### Calculated bulk modulus, volume per atom and Young's modulus of crystals that contain oxygen

For 8 crystals that contain oxygen, the table gives bulk modulus, volume per atom and Young's modulus as calculated with SevenNet-0+D3(BJ) in SevenNet 0.13.0. The mean atomic mass needs no calculation beyond the formula.

| crystal | structure | bulk modulus (GPa) | volume per atom (Å³) | Young's modulus (GPa) | mean atomic mass (u) |
|---|---|---|---|---|---|
| KTaO3 | cubic perovskite | 190.7 | 12.89 | 289.8 | 53.6 |
| ScAl2InO6 | R3 | 179.5 | 10.09 | 233.5 | 31.0 |
| Ga2O3 | R-3c | 212.0 | 9.89 | 215.5 | 37.5 |
| YTaO4 | P2_1/c | 176.1 | 13.27 | 204.6 | 55.6 |
| CdAl2O4 | spinel | 183.2 | 10.65 | 149.1 | 32.9 |
| SrLa2ZrO6 | P2_1/c | 95.2 | 15.70 | 116.9 | 55.3 |
| ZnO | zinc blende | 135.5 | 12.15 | 94.7 | 40.7 |
| NaTa3O8 | Pmmn | 65.0 | 14.30 | 67.6 | 57.8 |

Young's modulus and bulk modulus tend to rise together, with a higher Young's modulus mostly paired with a higher bulk modulus. KTaO3 and Ga2O3 run against this: KTaO3 has the higher Young's modulus (289.8 GPa against 215.5 GPa), yet its bulk modulus is lower (190.7 GPa against 212.0 GPa). The Young's modulus ranges from 67.6 GPa for NaTa3O8 to 289.8 GPa for KTaO3.